## Table of density of states near the Fermi level, distance to the site's neighbours and change in volume per atom for point defects in crystals that contain nitrogen

This table covers 14 point defects in crystals that contain nitrogen. For each of them it gives the density of states near the Fermi level, distance to the site's neighbours and change in volume per atom. The values come from PBE calculations run in VASP 6.6.1.

```
crystal,crystal structure,defect,DOS within 0.4 eV of the Fermi level (states/eV per atom),mean distance to neighbours (Å),change in volume (%)
TiN,rock salt,"P-doped, cell of 32 atoms",0.4,2.304,3.93
Zr8C3N5,Cmm2,6.25% Nb,0.3,2.288,-0.78
Zr2Hf5N7,R-3m,20% Pb,0.2,3.119,13.90
TaMoN2,Pmm2,12.5% O,0.4,2.285,1.26
Zr3HfN4,P-6m2,"C-doped, cell of 32 atoms",0.3,2.285,0.47
Zr2Hf3N5,R-3m,"Sn-doped, cell of 30 atoms",0.3,2.406,1.95
ZrTi4N5,Immm,25% Bi,0.4,2.401,14.48
HfNbN2,P-6m2,25% W,0.4,2.183,-0.76
TiNbN2,Pmm2,"Hf-doped, cell of 32 atoms",0.6,2.233,0.72
ZrTi2N3,Immm,"Mo-doped, cell of 30 atoms",0.4,2.214,-1.42
Zr2HfTiN4,R3m,12.5% Ta,0.4,2.222,-0.83
WMo7N8,P-6m2,4.76% Bi,0.4,2.880,6.80
ZrAlN2,P-3m1,12.5% C,0.2,2.212,1.97
Ga2PN,P3m1,12.5% Si,0.1,1.786,-0.18
```

- Where the change in volume per atom is larger, the distance to the site's neighbours is mostly larger too.
- Compare ZrAlN2 with 12.5% C with Zr8C3N5 with 6.25% Nb. ZrAlN2 with 12.5% C has the larger change in volume per atom of the two, 1.97 % against -0.78 %. Its distance to the site's neighbours is still smaller, 2.212 Å against 2.288 Å. This pair is an exception.
- The tendency also fails for Ga2PN with 12.5% Si relative to Mo-doped ZrTi2N3. Here Ga2PN with 12.5% Si is the crystal with the larger change in volume per atom, -0.18 % as opposed to -1.42 %. Its distance to the site's neighbours, however, is smaller than that of Mo-doped ZrTi2N3, with 1.786 Å as opposed to 2.214 Å.
- The change in volume per atom ranges from -1.42 % for Mo-doped ZrTi2N3 to 14.48 % for ZrTi4N5 with 25% Bi.